Each of the 14 crystals of two elements in this table has its mean nearest-neighbour distance, Debye temperature and shear modulus from a PET-OMat-S calculation run in UPET.

```
crystal              mean nearest-neighbour distance (Å)  elastic Debye temperature (K)  shear modulus (GPa)
InBi (NiAs type)                                   3.177                             91                  6.1
Ti2Ta (cubic Laves)                                2.794                            158                 12.8
PdSe (P4_2/mmc)                                    2.468                            162                 12.4
Sr3As2 (Immm)                                      3.121                            167                 10.0
SiSn (P6_3mc)                                      2.627                            307                 34.9
PdIr (P4/mmm)                                      2.751                            358                117.0
ReMo2 (Fmmm)                                       2.719                            380                108.5
MnF2 (rutile)                                      2.148                            390                 29.1
SrAl2 (cubic Laves)                                3.097                            420                 45.1
FeCo4 (C2/m)                                       2.466                            447                 78.4
CoNi3 (R-3m)                                       2.471                            492                 97.1
AlP (zinc blende)                                  2.385                            546                 47.5
MoP (NiAs type)                                    2.463                            572                130.0
CrSi2 (I4/mmm)                                     2.468                            815                161.6
```

A higher shear modulus generally goes with a higher Debye temperature here, although individual crystals may not follow it. One pair that goes against it is PdIr and AlP. Although PdIr has the higher shear modulus, 117.0 GPa compared with 47.5 GPa, its Debye temperature of 358 K is lower than the 546 K of AlP. Of all the crystals listed, CrSi2 has the highest shear modulus (161.6 GPa) and InBi the lowest shear modulus (6.1 GPa).